The table below lists the electron–phonon coupling constant, lattice parameter c and lattice parameter b of 10 crystals of space group C222. All values were calculated with PBEsol in the unnamed plane-wave code.

| crystal | electron–phonon coupling λ | c (Å) | b (Å) |
|---|---|---|---|
| TiV2Si6 | 0.22 | 6.38 | 7.9176 |
| NbW2Si6 | 0.26 | 6.53 | 8.0380 |
| Ti2WSi6 | 0.19 | 6.48 | 8.0867 |
| Ti2TaSi6 | 0.23 | 6.55 | 8.1402 |
| Ti2VSi4Ge2 | 0.22 | 6.53 | 8.1732 |
| TiTa2Si6 | 0.17 | 6.55 | 8.2160 |
| TiNb2Si6 | 0.24 | 6.56 | 8.2278 |
| Ti2TaSi4Ge2 | 0.24 | 6.61 | 8.2667 |
| TaW2Ge6 | 0.45 | 6.70 | 8.3857 |
| TaNb2Ge6 | 0.58 | 6.75 | 8.5606 |

Among these crystals, TaNb2Ge6 reaches the largest electron–phonon coupling constant. The crystal with the smallest electron–phonon coupling constant is TiTa2Si6. The electron–phonon coupling constant and the lattice parameter c mostly rise together in this table. One exception is TiV2Si6. Its electron–phonon coupling constant of 0.22 exceeds the 0.17 of TiTa2Si6, but its lattice parameter c (6.38 Å) is smaller than that of TiTa2Si6 (6.55 Å).